## Fluorine interstitials, computed maximum shift of a host atom and defect formation energy

Below are 7 fluorine interstitials. For each, maximum shift of a host atom and defect formation energy were calculated with LDA, using CP2K.

| crystal | crystal structure | defect | max. shift of a host atom (Å) | defect formation energy (eV) |
|---|---|---|---|---|
| Si4GeC3 | P-4m2 | F interstitial, cell of 33 atoms | 1.57 | -2.3 |
| AlP | wurtzite | F interstitial, cell of 37 atoms | 0.24 | -2.4 |
| Si | I-43m | F interstitial, cell of 47 atoms | 0.77 | -2.5 |
| Si3Ge | C2 | F interstitial, cell of 25 atoms | 0.49 | -2.6 |
| GaInSe2 | P-6m2 | F interstitial, cell of 33 atoms | 0.07 | -2.6 |
| Si3Ge4Sn | P3m1 | F interstitial, cell of 33 atoms | 0.04 | -2.9 |
| TiMoTe4 | P-6m2 | F interstitial, +1.5% biaxial strain in the (0001) plane, cell of 25 atoms | 0.12 | -3.2 |

The defect formation energy is highest for the F interstitial in Si4GeC3 (-2.3 eV) and lowest for the F interstitial in TiMoTe4 (-3.2 eV). Crystals with a larger maximum shift of a host atom mostly have a higher defect formation energy as well. Compare the F interstitial in Si and the F interstitial in AlP. For the F interstitial in Si, the maximum shift of a host atom is 0.77 Å, for the F interstitial in AlP it is 0.24 Å. So the maximum shift of a host atom of the F interstitial in Si is larger. But the defect formation energy of the F interstitial in Si, -2.5 eV, is lower than that of the F interstitial in AlP, -2.4 eV. Conditions: neutral defects, with atoms exchanged with the pure elements.